Formation energy and density of states near the Fermi level of crystals of space group I4mm

Calculations with r2SCAN in VASP 6.6.1 were carried out for 12 crystals of space group I4mm, and the resulting formation energy and density of states near the Fermi level are collected in the table.

```
crystal     formation energy (eV/atom)  DOS within 0.2 eV of the Fermi level (states/eV per atom)
Pd4SiGe3                       -0.3719                                                      0.224
LaRhGe3                        -0.8107                                                      0.312
TaNbWC3                        -0.3962                                                      0.355
MoSiGe                         -0.2497                                                      0.084
BaPdSiGe2                      -0.5531                                                      0.378
V3W2MoSi3                      -0.1974                                                      0.518
NbWMoSi6                       -0.3913                                                      0.200
Ni6SbS2                        -0.2522                                                      0.752
SrPtGe3                        -0.6634                                                      0.319
HgPb2Te2Se                     -0.3612                                                      0.400
NbW2Si3Ge3                     -0.1512                                                      0.234
TaSbSe5                         0.0271                                                      0.445
```

The lowest density of states near the Fermi level is obtained for MoSiGe (0.084 states/eV per atom) and the highest density of states near the Fermi level for Ni6SbS2 (0.752 states/eV per atom). In this set of crystals, formation energy and density of states near the Fermi level do not appear to be related in any clear way.

The 6 crystals that contain germanium have a mean density of states near the Fermi level of 0.259 states/eV per atom. For the remaining crystals it is 0.445 states/eV per atom. MoSiGe and Ni6SbS2 have almost the same formation energy (-0.2497 eV/atom and -0.2522 eV/atom), but clearly differ in density of states near the Fermi level (0.084 states/eV per atom and 0.752 states/eV per atom).